Scope: 17 crystals that contain aluminium. Quantities: mean nearest-neighbour distance and density. Method: PBE, run in VASP 6.6.1. No calculation is needed for the mean atomic mass, which follows from the formula.

| crystal | structure | mean nearest-neighbour distance (Å) | mean atomic mass (u) | density (g/cm³) |
|---|---|---|---|---|
| Al2In3As4P | R3m | 2.5241 | 73 | 4.580 |
| Sc5Al3N8 | P3m1 | 1.9856 | 26 | 3.326 |
| LuAl7Au3 | R-3c | 2.6469 | 87 | 8.018 |
| AlNiPtIr | R3m | 2.4861 | 118 | 14.012 |
| AlIn6BP6N2 | Imm2 | 2.1790 | 59 | 4.682 |
| AlIn3Sb4 | R3m | 2.8017 | 107 | 5.112 |
| Al2BSb2As | P3m1 | 2.3884 | 64 | 4.403 |
| TiAl2Co2W | P-4m2 | 2.4898 | 67 | 8.308 |
| ScAlSi2O7 | C2 | 1.7061 | 22 | 3.373 |
| Al3Co2Rh | P-3m1 | 2.4808 | 50 | 6.789 |
| ScAl3Ga2B2N8 | Cm | 1.7408 | 25 | 4.150 |
| Y4AlGaN6 | P-3m1 | 2.3173 | 45 | 5.776 |
| Al2O3 | Pbcn | 1.8756 | 20 | 3.953 |
| AlCuIr | P3m1 | 2.5616 | 94 | 11.264 |
| Al3BSbAs2P | Amm2 | 2.2769 | 49 | 3.763 |
| AlCd2O4 | spinel | 1.9586 | 45 | 5.831 |
| Al3SbPN | P3m1 | 2.1936 | 41 | 3.526 |

The extremes of density are 14.012 g/cm³ for AlNiPtIr and 3.326 g/cm³ for Sc5Al3N8. As a rule, the mean atomic mass is higher for the crystals whose density is higher. Compare AlCd2O4 and Al2BSb2As. The density is 5.831 g/cm³ for AlCd2O4 and 4.403 g/cm³ for Al2BSb2As, and the mean atomic mass is 45 u for AlCd2O4 and 64 u for Al2BSb2As. The crystal with the higher density thus has the lower mean atomic mass, against the tendency. Although the atoms of Al2BSb2As are heavier than those of AlCd2O4, Al2BSb2As has the lower density. Its volume per atom is 24.089 Å³, against 12.848 Å³ for AlCd2O4. Since density is mean atomic mass divided by volume per atom, this volume difference accounts for the result. Mean density: 3.616 g/cm³ for the 3 crystals that contain scandium, 6.430 g/cm³ for the rest.

Expect slightly high volumes and slightly low densities from PBE, compared with measurement. These calculations do not show whether all of these crystals can be made. Some exist only on paper.